Results for crystals of space group Cmcm that contain nickel: shear modulus, minimum optical phonon frequency, longitudinal speed of sound and density

I have now computed shear modulus, minimum optical phonon frequency, longitudinal speed of sound and density for 8 crystals of space group Cmcm that contain nickel with PET-OMat-S, running UPET, and the results are collected in the following table.

| crystal | shear modulus (GPa) | min. optical phonon at Γ (cm⁻¹) | longitudinal speed of sound (km/s) | density (g/cm³) |
|---|---|---|---|---|
| Na2NiAs2 | 16.0 | 57.91 | 3.6 | 3.98 |
| Ni2AuSn | 32.9 | 54.50 | 3.9 | 12.10 |
| NiMoO4 | 40.5 | 104.27 | 5.1 | 4.58 |
| ScZnNi | 45.9 | 110.50 | 5.2 | 6.00 |
| NiHS2 | 25.4 | -929.81 | 5.5 | 3.59 |
| Fe2CoNi | 60.5 | 94.72 | 5.6 | 8.32 |
| Fe3NiB2 | 119.4 | 129.65 | 7.1 | 7.66 |
| CoNi2B3 | 115.3 | 133.98 | 7.6 | 7.27 |

Fe3NiB2 comes out with the highest shear modulus in the table, 119.4 GPa, while the lowest shear modulus, 16.0 GPa, belongs to Na2NiAs2. As far as I can see, the shear modulus tends to follow the minimum optical phonon frequency: where the minimum optical phonon frequency is higher, the shear modulus is usually higher too. The trend fails for Na2NiAs2 and Ni2AuSn. Na2NiAs2 leads in minimum optical phonon frequency, 57.91 cm⁻¹ to 54.50 cm⁻¹, and yet its shear modulus of 16.0 GPa is lower than the 32.9 GPa of Ni2AuSn.

A note on the phonon table: I give imaginary frequencies as negative values. Wherever one appears, the structure is not stable in the form shown.